**Computed volume per atom, formation energy and density of crystals that contain aluminium**

Below are vdW-DF-cx values of volume per atom, formation energy and density for 12 crystals that contain aluminium, obtained with VASP 6.6.1.

```
crystal	structure	volume per atom (Å³)	formation energy (eV/atom)	density (g/cm³)
AlGa2InTe4	P3m1	31.42	-0.289	5.23
AlGaInSb2P	C222_1	27.69	-0.149	4.86
AlWSe4	Cmmm	22.07	-0.293	6.61
TiNbAl10	P312	16.15	-0.194	3.52
TaNbAl10	P312	16.14	-0.181	4.66
Al2Cu	antifluorite	15.83	-0.174	4.11
NbAl10Mo	P312	15.71	-0.224	4.04
AlGaIr2	P4/mmm	13.67	-0.665	14.61
InAlN2	P3m1	12.98	-0.687	5.43
AlGaNi2	P4/mmm	11.87	-0.546	7.49
AlIn2BN4	P3m1	11.83	-0.289	5.68
AlWN2	P3m1	11.08	-0.746	8.95
```

Crystals with a higher formation energy mostly have a lower density. One departure: AlGaInSb2P exceeds TiNbAl10 in formation energy (−0.149 eV/atom against −0.194 eV/atom), while its density of 4.86 g/cm³ is higher than the 3.52 g/cm³ of TiNbAl10. Likewise, the higher formation energy of AlWSe4 relative to InAlN2 (−0.293 eV/atom vs. −0.687 eV/atom) coincides with a higher density (6.61 g/cm³ vs. 5.43 g/cm³). Extremes of formation energy: AlGaInSb2P at −0.149 eV/atom and AlWN2 at −0.746 eV/atom. Crystals that contain nitrogen (3 in total) average −0.574 eV/atom in formation energy, the others −0.302 eV/atom.